# Crystals of space group I4/mmm compared by longitudinal speed of sound and basal-plane thermal expansion coefficient at 300 K

Each row gives one of 6 crystals of space group I4/mmm. The columns hold the longitudinal speed of sound and basal-plane thermal expansion coefficient at 300 K, as calculated with PBEsol in VASP 6.6.1.

| crystal | longitudinal speed of sound (km/s) | basal-plane thermal expansion coefficient at 300 K (×10⁻⁶/K) |
|---|---|---|
| MoSi2 | 8.638 | 6.2 |
| TaSi2 | 6.552 | 7.0 |
| TiMo2 | 6.226 | 7.0 |
| Sc2InN3 | 8.015 | 9.1 |
| BePd2 | 5.408 | 11.2 |
| Hf2Cd | 3.601 | 12.3 |

The highest longitudinal speed of sound here is 8.638 km/s, for MoSi2. The lowest is 3.601 km/s, for Hf2Cd. In this table, the basal-plane thermal expansion coefficient at 300 K tends to be smaller where the longitudinal speed of sound is higher. Compare Sc2InN3 with TiMo2. The longitudinal speed of sound of Sc2InN3 is higher, at 8.015 km/s versus 6.226 km/s. Its basal-plane thermal expansion coefficient at 300 K, at 9.1 ×10⁻⁶/K versus 7.0 ×10⁻⁶/K, is larger all the same.